**Results for crystals that contain tungsten: density, mean nearest-neighbour distance and minimum direct gap**

Calculations with LDA in Quantum ESPRESSO 7.5 provided the density, mean nearest-neighbour distance and minimum direct gap of the 13 crystals that contain tungsten collected in the following table. The mean atomic mass given in the table is not a result of the calculations. It follows directly from the chemical formula. The volumes given by LDA are typically a little too small, and the resulting densities accordingly a little too high.

| crystal | density (g/cm³) | mean atomic mass (u) | mean nearest-neighbour distance (Å) | minimum direct gap (eV) |
|---|---|---|---|---|
| WMoTe3Se (P3m1) | 8.977 | 124 | 2.644 | 0.767 |
| WMoSe2S2 (P-6m2) | 7.658 | 84 | 2.447 | 0.787 |
| WMoTe2Se2 (P-6m2) | 8.835 | 115 | 2.609 | 0.819 |
| WMoTe4 (P-6m2) | 9.048 | 132 | 2.705 | 0.981 |
| WTe2 (P6_3/mmc) | 10.005 | 146 | 2.709 | 1.058 |
| W2Se3S (P3m1) | 9.331 | 106 | 2.472 | 1.367 |
| WMoSe4 (P-6m2) | 8.497 | 99 | 2.507 | 1.397 |
| WMo3Se8 (P-6m2) | 7.885 | 92 | 2.505 | 1.433 |
| WO2 (P6_3/mmc) | 10.752 | 72 | 2.025 | 1.543 |
| WSe2 (R3m) | 9.706 | 114 | 2.511 | 1.724 |
| WSeS (P6_3mc) | 8.941 | 98 | 2.432 | 1.763 |
| WPbO4 (I4_1/a) | 8.909 | 76 | 1.917 | 3.038 |
| Sr2MgWO6 (I4/m) | 6.703 | 48 | 2.050 | 3.094 |

The mean nearest-neighbour distance and the mean atomic mass vary largely in the same direction: a larger mean nearest-neighbour distance usually coincides with a higher mean atomic mass. One deviation concerns Sr2MgWO6 and WPbO4. The mean nearest-neighbour distance is larger for Sr2MgWO6, at 2.050 Å against 1.917 Å, but the mean atomic mass of Sr2MgWO6, 48 u, is lower than that of WPbO4, 76 u. The mean nearest-neighbour distance ranges from 1.917 Å for WPbO4 to 2.709 Å for WTe2.